Volume per atom, formation energy and density for a set of crystals of space group C2/m that contain oxygen

We calculated the volume per atom, formation energy and density of 14 crystals of space group C2/m that contain oxygen with SevenNet-0. The runs were done in SevenNet 0.13.0. The table shows the results. The calculations do not give the mean atomic mass. The formula does.

| crystal | mean atomic mass (u) | volume per atom (Å³) | formation energy (eV/atom) | density (g/cm³) |
|---|---|---|---|---|
| NaSc2AgO4 | 36 | 12.45 | −2.548 | 4.75 |
| Pb6Te5O | 158 | 33.39 | −0.456 | 7.86 |
| Si3GeO8 | 24 | 8.43 | −2.380 | 4.68 |
| ZrHfO4 | 56 | 14.58 | −3.471 | 6.34 |
| Si6GeSnO16 | 26 | 8.79 | −2.329 | 4.85 |
| Mg5Cu2O7 | 26 | 9.59 | −2.068 | 4.46 |
| Ba2NdNbO6 | 61 | 16.38 | −3.013 | 6.16 |
| Sr2ZrGeO6 | 44 | 12.87 | −2.782 | 5.61 |
| Y2O3 | 45 | 14.14 | −3.543 | 5.30 |
| LuInO3 | 68 | 13.97 | −2.589 | 8.03 |
| Mg5Sn2O7 | 34 | 12.94 | −2.164 | 4.32 |
| Ba2LaNbO6 | 60 | 16.68 | −3.023 | 6.00 |
| NbCuO3 | 41 | 15.64 | −1.856 | 4.34 |
| AlInCu2O4 | 42 | 12.27 | −1.589 | 5.63 |

The density ranges from 4.32 g/cm³ for Mg5Sn2O7 to 8.03 g/cm³ for LuInO3. The density and the mean atomic mass tend to rise together. A higher density mostly goes with a higher mean atomic mass. The tendency does not hold for Si6GeSnO16 and NbCuO3. The density of Si6GeSnO16 is higher (4.85 g/cm³, against 4.34 g/cm³ for NbCuO3). Its mean atomic mass is lower (26 u, against 41 u). NbCuO3 has heavier atoms, yet it is less dense than Si6GeSnO16. The reason is that its atoms take up more room. The volume per atom is 15.64 Å³ for NbCuO3 and 8.79 Å³ for Si6GeSnO16.